# Computed electron affinity, ionisation energy and band gap for films with (010) faces that contain carbon

All electron affinity, ionisation energy and band gap values for the 8 films with (010) faces that contain carbon below were calculated in the unnamed plane-wave code at the r2SCAN level.

| crystal | crystal structure | film | electron affinity (eV) | ionisation energy (eV) | band gap (eV) |
|---|---|---|---|---|---|
| Ge2SnC3(010) | Imm2 | 15.0 Å, H-capped | 2.501 | 4.4 | 1.86 |
| Na5LiC6(010) | Imm2 | 12.1 Å | 1.140 | 4.9 | 3.75 |
| KCSN(010) | Pbcm | 6.6 Å | 1.514 | 6.4 | 4.87 |
| CsCN(010) | Amm2 | 17.2 Å | 1.227 | 6.0 | 4.77 |
| Si7C(010) | Cm | 3.6 Å | 4.397 | 5.2 | 0.83 |
| K4HfCS6(010) | Imm2 | 5.7 Å | 1.980 | 4.2 | 2.19 |
| YCN(010) | C2/m | 3.7 Å | 4.090 | 4.3 | 0.22 |
| Si2CN4(010) | P2_1/m | 4.1 Å | 4.577 | 5.7 | 1.14 |

The electron affinity and the band gap tend to move in opposite directions: where the electron affinity is larger, the band gap is mostly smaller. This is not without exceptions. KCSN(010), whose electron affinity of 1.514 eV is larger than that of Na5LiC6(010) (1.140 eV), has a band gap of 4.87 eV, which is larger than the 3.75 eV of Na5LiC6(010). A further exception concerns Si2CN4(010) and YCN(010): Si2CN4(010) has the larger electron affinity of the two, 4.577 eV against 4.090 eV, yet its band gap is larger than that of YCN(010), with 1.14 eV compared with 0.22 eV. The band gap ranges from 0.22 eV for YCN(010) up to 4.87 eV for KCSN(010).